Crystals of two elements: Fermi velocity and density of states near the Fermi level

9 crystals of two elements were calculated with LDA (VWN) in FLEUR MaX-R8.1. The table gives their Fermi velocity and density of states near the Fermi level. Geometry relaxation was done separately, with PBEsol. Mean atomic mass comes from the formula, not from the calculations.

| crystal | structure | mean atomic mass (u) | mean Fermi velocity (×10⁵ m/s) | DOS within 0.2 eV of the Fermi level (states/eV per atom) |
|---|---|---|---|---|
| LuY | WC type | 131.94 | 2.8 | 1.78 |
| NbRu | CsCl type | 96.99 | 3.4 | 1.54 |
| TaCo3 | Cu3Au type | 89.44 | 2.6 | 1.00 |
| MnS | NiAs type | 43.50 | 2.5 | 0.61 |
| CrP | NiAs type | 41.48 | 3.6 | 0.61 |
| MnZn3 | Cu3Au type | 62.77 | 4.3 | 0.56 |
| BiP | WC type | 119.98 | 8.2 | 0.48 |
| ZnAu | Fd-3m | 131.18 | 14.1 | 0.25 |
| NbN | NiAs type | 53.46 | 4.8 | 0.20 |

Crystals with a higher Fermi velocity mostly have a lower density of states near the Fermi level. NbRu and MnS go against this: NbRu has the higher Fermi velocity (3.4 ×10⁵ m/s against 2.5 ×10⁵ m/s), yet its density of states near the Fermi level is higher, 1.54 states/eV per atom against 0.61 states/eV per atom. The Fermi velocity ranges from 2.5 ×10⁵ m/s for MnS to 14.1 ×10⁵ m/s for ZnAu.